**Table of surface energy and mean nearest-neighbour distance for films that contain lead**

The table lists the surface energy and mean nearest-neighbour distance of 12 films that contain lead, calculated with PET-OMat-S in UPET.

```
crystal          crystal structure    film  surface energy (J/m²)  mean nearest-neighbour distance (Å)
MgPb(001)                     C2/m  21.4 Å                    0.3                               3.1848
CaPbTe2(11-20)                R-3m   4.5 Å                    0.3                               3.0295
YAgPb(10-10)                 P-62m  19.6 Å                    1.0                               2.9959
GaSn2Pb2(100)                 P2/c   6.1 Å                    0.3                               2.9134
SnPbSe2(100)                P4/nmm   8.7 Å                    0.2                               2.8566
Pb5TeS4(11-20)                R-3m   6.5 Å                    0.5                               2.7685
Pb6Te2SeS3(110)               P2/m   3.8 Å                    0.4                               2.7661
SnPbSeS(11-20)                 R3m   4.3 Å                    0.1                               2.6938
PbS(001)                 rock salt   5.9 Å                    0.1                               2.6873
Si2Ge3Pb(11-20)               P3m1   6.2 Å                    0.6                               2.4719
Li2GePbS4(100)               I-42m   6.5 Å                    0.3                               2.3730
Si2PbC3(100)                  Imm2   4.9 Å                    1.8                               1.8316
```

The mean nearest-neighbour distance ranged from 1.8316 Å for Si2PbC3(100) to 3.1848 Å for MgPb(001). In this set of crystals, the surface energy varied without any apparent dependence on the mean nearest-neighbour distance. A similar mean nearest-neighbour distance did not imply a similar surface energy: CaPbTe2(11-20) (3.0295 Å) and YAgPb(10-10) (2.9959 Å) had values of surface energy of 0.3 J/m² and 1.0 J/m², respectively.